The table below lists the maximum gap near the Fermi level, maximum atomic spin moment and outward shift of the neighbours of 8 point defects in crystals that contain strontium, all calculated with PBEsol in VASP.

| crystal | crystal structure | defect | max. gap near the Fermi level (eV) | max. spin moment of an atom (μB) | mean outward shift of neighbours (Å) |
|---|---|---|---|---|---|
| Sr2SbCl | P3m1 | Sb vacancy, cell of 35 atoms | 0.3 | 0.0 | -0.1 |
| SrLi4Se2I2 | P4/mmm | I vacancy (4-fold site), cell of 35 atoms | 1.5 | 0.0 | 0.0 |
| Sr3CaHF7 | Amm2 | F vacancy (site 4 of 5), cell of 23 atoms | 3.2 | 0.0 | 0.0 |
| SrCaF4 | R-3m | F vacancy (10-fold site), cell of 23 atoms | 5.4 | 0.0 | 0.0 |
| SrSiN2 | P2_1/c | N vacancy (3-fold site), cell of 31 atoms | 2.0 | 0.0 | -0.2 |
| SrBi2O6 | P-31m | Sr-on-Bi antisite, cell of 27 atoms | 1.2 | 0.3 | 0.2 |
| SrAu2O4 | I4_1/a | Au vacancy, cell of 27 atoms | 1.2 | 0.4 | 0.2 |
| Ba2SrHf3O9 | Cmmm | Hf vacancy (site 1 of 2), cell of 29 atoms | 3.6 | 0.4 | 0.1 |

If we separate the 3 crystals that contain oxygen from the others, their mean outward shift of the neighbours is 0.2 Å against -0.1 Å. On the whole, the maximum atomic spin moment is larger where the outward shift of the neighbours is larger. The Sr-on-Bi antisite in SrBi2O6 and the Hf vacancy in Ba2SrHf3O9 go against this trend. The Sr-on-Bi antisite in SrBi2O6 has the larger outward shift of the neighbours of the two (0.2 Å against 0.1 Å), yet its maximum atomic spin moment, 0.3 μB, is smaller than that of the Hf vacancy in Ba2SrHf3O9, 0.4 μB.